We look at 12 crystals with the fluorite structure. Their elastic constant C11, minimum optical phonon frequency and volume per atom were calculated with SevenNet-l3i5. The code was SevenNet.

| crystal | C11 (GPa) | min. optical phonon at Γ (cm⁻¹) | volume per atom (Å³) |
|---|---|---|---|
| SiGe2 | 63.77 | 32.75 | 19.67 |
| PtW2 | 172.55 | 74.57 | 18.66 |
| NiW2 | 203.24 | 138.87 | 16.02 |
| CoMo2 | 173.06 | 86.03 | 15.82 |
| LaH2 | 71.64 | 447.00 | 15.07 |
| NiCu2 | 129.85 | 169.73 | 13.75 |
| NiSi2 | 169.84 | 262.84 | 13.38 |
| CoSi2 | 202.64 | 286.15 | 12.88 |
| ZrO2 | 459.45 | 212.29 | 11.38 |
| ErH2 | 129.77 | 813.72 | 11.25 |
| LuH2 | 105.74 | 869.32 | 10.56 |
| CrH2 | 315.91 | 690.03 | 5.77 |

SiGe2 has the largest volume per atom, at 19.67 Å³. CrH2 has the smallest, at 5.77 Å³. As a rule, a larger volume per atom comes with a lower minimum optical phonon frequency. The rule is not strict. The tendency does not hold for LaH2 and ZrO2. The volume per atom is 15.07 Å³ for LaH2 and 11.38 Å³ for ZrO2. The minimum optical phonon frequency is 447.00 cm⁻¹ for LaH2 and 212.29 cm⁻¹ for ZrO2, so higher for LaH2.